### Crystals of space group C2/m: mean nearest-neighbour distances

For 16 crystals of space group C2/m we calculated the mean nearest-neighbour distances with rev-vdW-DF2 in VASP, and the table collects those values. The mean atomic mass isn't something we calculated. It follows directly from the formula.

\begin{tabular}{lrr}
\hline
crystal & mean atomic mass (u) & mean nearest-neighbour distance (Å) \\
\hline
MnSb2S4 & 60.96 & 2.53 \\
MnH2O2 & 17.79 & 1.22 \\
ScB3N4 & 16.68 & 1.53 \\
BiI & 167.94 & 3.10 \\
TiSn2S6 & 53.07 & 2.51 \\
AlBP2 & 24.93 & 2.02 \\
AlBN2 & 16.45 & 1.54 \\
ZrHfSe3S & 89.78 & 2.64 \\
TiSn2Se6 & 84.35 & 2.65 \\
Ga2NiS4 & 46.63 & 2.29 \\
ReMoS4 & 68.40 & 2.40 \\
GaI & 98.31 & 2.90 \\
AlBAs2 & 46.91 & 2.10 \\
SiCl3 & 33.61 & 2.05 \\
GaTe & 98.66 & 2.57 \\
MnPS3 & 36.42 & 2.15 \\
\hline
\end{tabular}

Among these crystals, BiI has the largest mean nearest-neighbour distance, 3.10 Å, while MnH2O2 has the smallest, 1.22 Å. Now compare mean atomic mass with mean nearest-neighbour distance: crystals with a higher mean atomic mass mostly have a larger mean nearest-neighbour distance too. If you compare MnH2O2 with AlBN2, it goes against the trend. MnH2O2 has the higher mean atomic mass (17.79 u against 16.45 u), and still its mean nearest-neighbour distance (1.22 Å) is smaller than that of AlBN2 (1.54 Å). If we go down the group in the series AlBN2 1.54 Å, AlBP2 2.02 Å, AlBAs2 2.10 Å, the mean nearest-neighbour distance keeps rising.